The table lists 20 bismuth-doped crystals that contain oxygen together with their change in volume per atom and distance to the site's neighbours. All values were calculated with MACE-MPA-0 in MACE.

| crystal | crystal structure | defect | change in volume (%) | mean distance to neighbours (Å) |
|---|---|---|---|---|
| HfTi2VO8 | Cmm2 | Bi-doped, cell of 24 atoms | 11.9 | 2.32 |
| Ti3WO8 | Cmmm | Bi-doped, cell of 24 atoms | 6.6 | 2.31 |
| GeNi2O4 | spinel | Bi-doped, cell of 28 atoms | 6.2 | 2.33 |
| SiGe3O8 | Pmmm | Bi-doped, cell of 36 atoms | 4.9 | 2.07 |
| Si3GeO8 | Cmmm | Bi-doped, cell of 48 atoms | 4.8 | 2.08 |
| IrRu3O8 | Cmmm | Bi-doped, cell of 24 atoms | 4.8 | 2.21 |
| IrRuO4 | P-42_1m | Bi-doped, cell of 24 atoms | 4.8 | 2.20 |
| Mg3ZnO4 | Cmmm | Bi-doped, cell of 48 atoms | 4.7 | 2.33 |
| Hf3TiO8 | I-42m | Bi-doped, cell of 24 atoms | 4.6 | 2.36 |
| Ir3RuO8 | Cmmm | Bi-doped, cell of 24 atoms | 4.4 | 2.20 |
| ZrHfO4 | Pban | Bi-doped, cell of 24 atoms | 3.3 | 2.30 |
| Al2O3 | R-3c | Bi-doped, cell of 70 atoms | 3.0 | 2.27 |
| HfSnO4 | Cmmm | Bi-doped, +3% biaxial strain in the (001) plane, cell of 24 atoms | 1.7 | 2.25 |
| Si2GeSnO8 | Pm | Bi-doped, cell of 48 atoms | 1.6 | 2.16 |
| BaZrO3 | cubic perovskite | Bi-doped, cell of 40 atoms | 1.5 | 2.24 |
| WO3 | P4/ncc | Bi-doped, cell of 32 atoms | 1.0 | 2.09 |
| CaRuPb2O6 | R-3 | Bi-doped, cell of 30 atoms | 0.5 | 2.40 |
| PbTiO3 | P4mm | Bi-doped, cell of 30 atoms | 0.4 | 2.29 |
| ZrTiPb2O6 | P4mm | Bi-doped, cell of 40 atoms | −0.2 | 2.32 |
| GePbB2O6 | R-3 | Bi-doped, cell of 40 atoms | −1.9 | 2.46 |

Look at the column for the distance to the site's neighbours. Its largest entry, 2.46 Å, is that of Bi-doped GePbB2O6. Its smallest entry, 2.07 Å, is that of Bi-doped SiGe3O8. Does the distance to the site's neighbours follow the change in volume per atom? For these crystals, no clear pattern emerges.